This memo covers 6 crystals of space group Amm2 that contain antimony. Their volume per atom, maximum zone-centre phonon frequency without LO shift and bulk modulus come from PBE calculations run in the unnamed plane-wave code and are given in the table that follows.

```
crystal,volume per atom (Å³),"max. phonon at Γ, no LO shift (cm⁻¹)",bulk modulus (GPa)
Ga3InSb4,31.6,199,42.0
In4SbAs2P,30.4,275,46.5
Ga4SbAs2P,24.5,317,58.0
AlIn3Sb2P2,29.6,339,49.2
Al4SbAs2P,24.4,379,64.1
Al4SbAsP2,23.6,401,67.9
```

Whichever crystal is first by volume per atom is last by bulk modulus, and so on down the list, with no exceptions. The volume per atom spans a range from 23.6 Å³ for Al4SbAsP2 up to 31.6 Å³ for Ga3InSb4. For the 3 crystals that contain indium, the mean volume per atom comes to 30.5 Å³. For all others it comes to 24.2 Å³. The series Al4SbAs2P 24.4 Å³, Ga4SbAs2P 24.5 Å³, In4SbAs2P 30.4 Å³ replaces a single element by the next one down its group, and each replacement raises the volume per atom.